Each row gives one of 19 crystals of space group Cm, with the minimum direct gap, volume per atom and density calculated with PBEsol in VASP 6.6.1.

\begin{tabular}{lrrr}
\hline
crystal & minimum direct gap (eV) & volume per atom (Å³) & density (g/cm³) \\
\hline
Al2In3As2P3 & 0.9 & 24.2 & 4.394 \\
Al6Sb3AsP2 & 0.4 & 25.1 & 3.663 \\
Al2In2As3P & 0.8 & 24.7 & 4.536 \\
AlGa7N8 & 2.1 & 11.2 & 5.787 \\
Al4AsP3 & 1.6 & 21.1 & 2.719 \\
KPTeH2O3 & 3.0 & 16.3 & 3.162 \\
ZnCd3Te4 & 0.7 & 32.6 & 5.815 \\
Mg3HgO4 & 0.6 & 13.1 & 5.332 \\
AlGaB2N4 & 3.9 & 8.3 & 4.380 \\
Pt4Se3S5 & 0.9 & 21.6 & 7.542 \\
Cd3PbTe2Se2 & 1.2 & 31.9 & 6.228 \\
ScAl3N4 & 3.7 & 11.3 & 3.329 \\
Ge2SnSe3 & 0.2 & 23.5 & 5.892 \\
ScBiO3 & 2.4 & 13.8 & 7.284 \\
Si5GeC6 & 1.5 & 10.6 & 3.722 \\
Ga4Te2SeS & 0.8 & 23.9 & 5.601 \\
Al4GaSb5 & 1.1 & 29.2 & 4.473 \\
Al4Ga2AsP5 & 1.5 & 20.7 & 3.183 \\
AlGa3AsP3 & 1.5 & 20.8 & 4.033 \\
\hline
\end{tabular}

As a rule, the minimum direct gap is smaller where the volume per atom is larger, with some exceptions. Compared with Mg3HgO4, Cd3PbTe2Se2 has the larger volume per atom (31.9 Å³ against 13.1 Å³) and still the larger minimum direct gap (1.2 eV against 0.6 eV).